Calculations with PBEsol in Quantum ESPRESSO gave degree of spin polarisation near the Fermi level and density of states near the Fermi level for 8 crystals that contain platinum. The table collects the results. The crystal structures had been relaxed beforehand with PBE. No calculation enters the mean atomic mass. It is fixed by the composition.

```
crystal,structure,degree of spin polarisation (%),mean atomic mass (u),DOS within 0.2 eV of the Fermi level (states/eV per atom)
Co2PdPt,Cmmm,71.21,104.84,1.2
NiPt,R-3m,68.88,126.89,1.5
NiPt,P3m1,65.33,126.89,1.6
Fe3Pt,Cu3Au type,63.61,90.65,1.1
Co2Pt4Ge3,Amm2,42.61,124.01,0.7
NiPdPt2,Pmmm,39.58,138.82,1.6
Mn3Pt,Cu3Au type,16.25,89.97,1.2
MnNi3Pt3Ru,P4mm,13.96,114.67,1.3
```

The degree of spin polarisation near the Fermi level is highest for Co2PdPt (71.21 %). It is lowest for MnNi3Pt3Ru (13.96 %). In this table the mean atomic mass and the degree of spin polarisation near the Fermi level show no clear relation. The mean atomic mass hardly separates Fe3Pt (90.65 u) from Mn3Pt (89.97 u). The degree of spin polarisation near the Fermi level does, at 63.61 % against 16.25 %.